This table gives calculated values of the formation energy, density, volume per atom and density of states near the Fermi level for 10 crystals of four elements, with every calculation done in VASP at the PBEsol level.

```
crystal              formation energy (eV/atom)  density (g/cm³)  volume per atom (Å³)  DOS within 0.2 eV of the Fermi level (states/eV per atom)
NiIrRuGe (P4mm)                            0.03            13.59                 12.98                                                       1.08
FeCoNiPt (P2/m)                           −0.06            12.76                 11.99                                                       0.88
Co2NiCu4Ir (P4/mmm)                        0.23            11.36                 11.38                                                       1.00
Zr2HfWSi4 (Pm)                            −0.70             8.42                 16.19                                                       0.50
Ga3InBBi5 (R3m)                            0.30             7.50                 30.55                                                       0.16
SrSnBi2O6 (Fm-3m)                         −1.32             7.47                 16.01                                                       0.16
TaSi3Ge3C (P3m1)                           0.20             5.57                 18.46                                                       0.29
CaZnGeSb2 (P-6m2)                         −0.23             5.00                 28.03                                                       0.34
CaMoSO2 (P4/mmm)                          −1.91             4.47                 14.87                                                       0.47
AlB2AsN2 (Cm)                             −0.66             2.73                 15.38                                                       0.15
```

Of all the crystals in the table, NiIrRuGe has the highest density at 13.59 g/cm³, while AlB2AsN2 has the lowest density at 2.73 g/cm³. Crystals with a higher density tend to have a higher density of states near the Fermi level as well, although this is a general tendency and not a strict rule.

When Ga3InBBi5 and CaMoSO2 are compared, the tendency is reversed: Ga3InBBi5 has the higher density, 7.50 g/cm³ against 4.47 g/cm³, yet its density of states near the Fermi level is lower, 0.16 states/eV per atom against 0.47 states/eV per atom. The 3 crystals that contain nickel have a mean density of 12.57 g/cm³, compared with 5.88 g/cm³ for the rest.